**Computed minimum direct gap and ionisation energy of selected films with (001) faces**

The table lists the minimum direct gap and ionisation energy of 13 films with (001) faces, calculated with PBE in GPAW 26.7.0. The calculations used crystal structures that had been relaxed beforehand with PBEsol.

```
crystal,crystal structure,film,minimum direct gap (eV),ionisation energy (eV)
NaPF6(001),Fm-3m,11.7 Å,6.88,9.07
MgGeO3(001),C2/c,5.1 Å,2.98,6.36
PbSe(001),rock salt,12.2 Å,0.95,4.27
Si(001),diamond,"16.3 Å, H-capped",0.97,4.81
MgZnO2(001),–,"8 Å, Zn at the surface",2.68,4.98
HfO2(001),–,"10 Å, O at the surface",3.50,5.84
BaLaYHfO6(001),–,"9 Å, Y at the surface",3.34,4.78
CO2(001),P4_12_12,7.0 Å,5.58,8.64
YGaO3(001),C2/m,18.1 Å,1.73,6.64
ZrGeO4(001),I4_1/a,10.5 Å,3.95,7.48
OsSe2(001),–,"9 Å, Se at the surface",0.29,4.74
AgAsO2(001),C2,12.6 Å,2.38,5.06
BaO(001),rock salt,8.4 Å,2.10,3.08
```

Among these crystals, the minimum direct gap is largest for NaPF6(001) (6.88 eV) and smallest for OsSe2(001) (0.29 eV). As a tendency, the minimum direct gap increases with the ionisation energy, so crystals with a higher ionisation energy mostly show a larger minimum direct gap.

An exception is YGaO3(001), whose ionisation energy of 6.64 eV is higher than that of BaLaYHfO6(001) (4.78 eV), while its minimum direct gap, 1.73 eV, is smaller than that of BaLaYHfO6(001), 3.34 eV. Although BaLaYHfO6(001) and OsSe2(001) are close in ionisation energy (4.78 eV against 4.74 eV), their minimum direct gaps are clearly apart: 3.34 eV for BaLaYHfO6(001) and 0.29 eV for OsSe2(001).